We report calculated mean nearest-neighbour distance and formation energy for 8 crystals of space group P-3m1. Calculations used optB88-vdW in CP2K. The mean atomic mass is not a calculated quantity. It follows directly from the chemical formula.

| crystal | mean nearest-neighbour distance (Å) | formation energy (eV/atom) | mean atomic mass (u) |
|---|---|---|---|
| ZrTi2N3 | 2.17 | -1.967 | 38 |
| Zr2TiN3 | 2.23 | -1.941 | 45 |
| HfNb2N3 | 2.22 | -1.537 | 68 |
| ZrNb2N3 | 2.23 | -1.504 | 53 |
| TiNb2N3 | 2.17 | -1.502 | 46 |
| Hf2TiSe6 | 2.65 | -1.321 | 98 |
| CdGe2Cl6 | 2.71 | -1.137 | 52 |
| Ti3RuOs2 | 2.67 | -0.747 | 104 |

The formation energy of Ti3RuOs2, -0.747 eV/atom, is the maximum of the set. The minimum, -1.967 eV/atom, belongs to ZrTi2N3. A larger mean nearest-neighbour distance is mostly accompanied by a higher formation energy. Compared with TiNb2N3, Zr2TiN3 has a larger mean nearest-neighbour distance (2.23 Å against 2.17 Å), while its formation energy is lower (-1.941 eV/atom against -1.502 eV/atom). Hf2TiSe6 and Ti3RuOs2 have nearly equal mean nearest-neighbour distance (2.65 Å and 2.67 Å) but clearly different formation energy (-1.321 eV/atom and -0.747 eV/atom). The formation energy decreases steadily in the series TiNb2N3 -1.502 eV/atom, ZrNb2N3 -1.504 eV/atom, HfNb2N3 -1.537 eV/atom. Crystals that contain nitrogen (5 in total) show a mean formation energy of -1.690 eV/atom, compared with -1.068 eV/atom for the others.